Calculated bulk modulus and volume per atom of crystals of space group Pm-3m

We report the bulk modulus and volume per atom of 8 crystals of space group Pm-3m. Every value results from a calculation with MACE-MPA-0 in MACE 0.3.16.

<table>
<tr><th>crystal</th><th>bulk modulus (GPa)</th><th>volume per atom (Å³)</th></tr>
<tr><td>Nb4CN3</td><td>318.79</td><td>11.082</td></tr>
<tr><td>Cr3AlN</td><td>217.42</td><td>11.277</td></tr>
<tr><td>Cr3GaN</td><td>210.75</td><td>11.178</td></tr>
<tr><td>Cr3InN</td><td>121.78</td><td>12.136</td></tr>
<tr><td>Zn8AgAu7</td><td>114.16</td><td>16.137</td></tr>
<tr><td>Lu3MgO</td><td>80.78</td><td>21.496</td></tr>
<tr><td>BaCd3S4</td><td>53.85</td><td>24.518</td></tr>
<tr><td>Ba4Se3S</td><td>42.34</td><td>36.292</td></tr>
</table>

The highest bulk modulus belongs to Nb4CN3 (318.79 GPa) and the lowest bulk modulus to Ba4Se3S (42.34 GPa). A higher bulk modulus mostly goes with a smaller volume per atom in this set. The trend does not hold for Cr3AlN and Cr3GaN. Although the bulk modulus of Cr3AlN is higher (217.42 GPa against 210.75 GPa), its volume per atom is larger (11.277 Å³ against 11.178 Å³).